Table of maximum atomic spin moment and substitution energy for point defects in crystals that contain oxygen

The following table holds calculated values of the maximum atomic spin moment and substitution energy for 8 point defects in crystals that contain oxygen. The calculations were done with PBE in VASP.

```
crystal    crystal structure                      defect  max. spin moment of an atom (μB)  substitution energy (eV)
MgSiO3                   R32  Ga-doped, cell of 40 atoms                               0.1                       4.0
SiO2                  P3_121  Ga-doped, cell of 27 atoms                               0.2                       5.6
Al2O3                    R-3  Si-doped, cell of 40 atoms                               0.3                       5.1
MgCdSn2O6                 R3  Ag-doped, cell of 40 atoms                               0.4                       6.3
Mg3ZnO4               P4/mmm  Cu-doped, cell of 32 atoms                               0.6                       2.0
Zn2SiSnO6                 R3  Cu-doped, cell of 40 atoms                               0.6                       2.4
ZrO2                P4_2/nmc  Nb-doped, cell of 24 atoms                               0.7                       3.3
MnO2                  P4_2nm  Fe-doped, cell of 36 atoms                               2.5                       1.5
```

The maximum atomic spin moment and the substitution energy broadly run in opposite directions: the crystals with a larger maximum atomic spin moment mostly have a lower substitution energy. Against this tendency, Ag-doped MgCdSn2O6 has a larger maximum atomic spin moment than Ga-doped MgSiO3 (0.4 μB against 0.1 μB) and still a higher substitution energy (6.3 eV against 4.0 eV).

Neutral defects were assumed throughout, with energies referred to exchange of atoms with the pure elements.